Table of maximum shift of a host atom and outward shift of the neighbours: point defects in crystals that contain nickel

Using MACE 0.3.16 and MACE-MPA-0, the maximum shift of a host atom and outward shift of the neighbours were calculated for 20 point defects in crystals that contain nickel. The results are tabulated below.

| crystal | crystal structure | defect | max. shift of a host atom (Å) | mean outward shift of neighbours (Å) |
|---|---|---|---|---|
| NiCu7 | Fm-3m | Ni-on-Cu antisite (next to 12 Cu), cell of 32 atoms | 0.012 | -0.01 |
| Ni2SiO4 | spinel | O vacancy, cell of 27 atoms | 0.071 | -0.07 |
| CoNi2Si6 | I4/mmm | Si-on-Co antisite, cell of 36 atoms | 0.114 | 0.11 |
| MgNiO2 | R-3m | Mg vacancy, cell of 27 atoms | 0.164 | 0.16 |
| Mg6NiO8 | Fm-3m | O vacancy (5-fold site), cell of 59 atoms | 0.183 | 0.15 |
| Th2Ni17 | P6_3/mmc | Th vacancy (18-fold site), cell of 37 atoms | 0.032 | -0.01 |
| NiCO3 | R-3c | Ni vacancy, cell of 39 atoms | 0.116 | 0.09 |
| Co3NiSi8 | I4/mmm | Ni-on-Co antisite (site 1 of 2), cell of 24 atoms | 0.034 | 0.03 |
| Co3NiSi4 | R3 | Ni vacancy, cell of 31 atoms | 0.115 | -0.05 |
| Ni4CuAuSn2 | R-3m | Cu-on-Au antisite, cell of 32 atoms | 0.105 | -0.09 |
| Li2Mg4NiPt | R-3m | Mg-on-Pt antisite, cell of 32 atoms | 0.139 | 0.14 |
| CoNi3Si8 | Pmmm | Co-on-Si antisite (next to 4 Ni), cell of 24 atoms | 0.291 | 0.17 |
| CoNiB2 | Amm2 | B vacancy (site 1 of 2), cell of 23 atoms | 0.110 | -0.05 |
| Al5Ni | Cmmm | Al-on-Ni antisite, cell of 36 atoms | 0.130 | 0.06 |
| Al4CoNiRu2 | R-3m | Co-on-Al antisite (8-fold site), cell of 32 atoms | 0.024 | -0.02 |
| Mg2GaNi3 | R-3m | Ga-on-Ni antisite, cell of 24 atoms | 0.085 | 0.03 |
| Ni3PtSi4 | Pm | Pt-on-Ni antisite (site 3 of 3), cell of 32 atoms | 0.118 | 0.07 |
| MnNi6Se8 | Fm-3m | Se vacancy (6-fold site), cell of 29 atoms | 0.076 | -0.01 |
| BeNi | P4/mmm | Be-on-Ni antisite, −0.8% biaxial strain in the (001) plane, cell of 32 atoms | 0.041 | 0.01 |
| Al2NiRh | P4/mmm | Ni-on-Al antisite, cell of 32 atoms | 0.080 | -0.01 |

- Among the crystals listed, the Co-on-Si antisite in CoNi3Si8 has the largest outward shift of the neighbours, at 0.17 Å, while the Cu-on-Au antisite in Ni4CuAuSn2 has the smallest, at -0.09 Å.
- Crystals with a larger outward shift of the neighbours tend to have a larger maximum shift of a host atom as well, although the trend is not without exceptions.
- A case that does not fit is the comparison of the Ni-on-Co antisite in Co3NiSi8 (outward shift of the neighbours 0.03 Å, maximum shift of a host atom 0.034 Å) with the Ni vacancy in Co3NiSi4 (outward shift of the neighbours -0.05 Å, maximum shift of a host atom 0.115 Å), where the larger outward shift of the neighbours is accompanied by a smaller maximum shift of a host atom.
- Likewise, the Ni-on-Cu antisite in NiCu7 has a larger outward shift of the neighbours than the Cu-on-Au antisite in Ni4CuAuSn2 (-0.01 Å and -0.09 Å, respectively), but a smaller maximum shift of a host atom (0.012 Å and 0.105 Å).
- Averaged over the 4 crystals that contain magnesium, the outward shift of the neighbours is 0.12 Å. The remaining crystals average 0.01 Å.